Table 1 lists the density and lattice parameter a of 9 crystals of space group F-43m that contain germanium, calculated at the PBE level with VASP. The mean atomic mass is not a calculated quantity but follows directly from the chemical formula.

```
crystal  density (g/cm³)  a (Å)  mean atomic mass (u)
GeBiO4               7.8   6.66                 57.60
ZrMoGe4              7.4   7.55                 79.62
PtSiGe4              7.5   7.69                 85.61
YGeF5                3.7   7.70                 36.65
SiGe5                5.5   7.81                 65.21
Ga2GeO5              3.6   8.17                 36.51
GeSb4Se              6.4   8.72                106.44
Ge6N                 4.1   9.00                 64.26
Ti2Ge                2.9   9.17                 56.12
```

- A higher density mostly goes together with a smaller lattice parameter a.
- Exceptions do occur. GeSb4Se has a higher density than YGeF5 (6.4 g/cm³ against 3.7 g/cm³), yet its lattice parameter a is larger (8.72 Å against 7.70 Å).
- Ti2Ge shows the largest lattice parameter a in the set, 9.17 Å, and GeBiO4 the smallest, 6.66 Å.